The table lists the band gap, electron affinity and ionisation energy of 6 single layers, calculated with vdW-DF-cx in Quantum ESPRESSO. The geometries used here come from an earlier relaxation with PBE+D3(BJ).

```
crystal	band gap (eV)	electron affinity (eV)	ionisation energy (eV)
Bi2Te3	1.06	4.41	5.476
ZrMo2O8	3.24	5.63	8.868
MoS2	1.79	4.25	6.046
InTe	1.57	3.99	5.569
PtSeS	1.45	4.54	5.994
ZrNCl	1.89	4.88	6.771
```

In general, the electron affinity is larger where the ionisation energy is higher. An exception appears when MoS2 is compared with Bi2Te3. With an ionisation energy of 6.046 eV against 5.476 eV, MoS2 has the higher ionisation energy, while its electron affinity (4.25 eV) is smaller than that of Bi2Te3 (4.41 eV).